### Results for crystals that contain sulfur: formation energy, minimum direct gap and maximum zone-centre phonon frequency without LO shift

Entries: 6 crystals that contain sulfur. Columns: formation energy, minimum direct gap and maximum zone-centre phonon frequency without LO shift, as calculated with r2SCAN in VASP 6.6.1.

```
crystal     structure  formation energy (eV/atom)  minimum direct gap (eV)  max. phonon at Γ, no LO shift (cm⁻¹)
Mg2SeS         P4/mmm                      −1.550                    2.912                                 260.5
Ag4SO           P-43m                      −0.144                    1.070                                 505.0
Rb2S     antifluorite                      −1.219                    2.731                                 147.6
BeSO4             I-4                      −2.032                    8.124                                1107.0
HgPbTeS          P3m1                      −0.214                    0.470                                 185.8
InPS4             I-4                      −0.514                    2.951                                 546.2
```

- Of all entries, Ag4SO has the highest formation energy at −0.144 eV/atom, while BeSO4 has the lowest at −2.032 eV/atom.
- The minimum direct gap tends to fall as the formation energy rises, with some exceptions.
- Not every pair follows this. For Ag4SO the formation energy is −0.144 eV/atom, for HgPbTeS it is −0.214 eV/atom, yet the minimum direct gap of Ag4SO, at 1.070 eV, is larger than the 0.470 eV of HgPbTeS.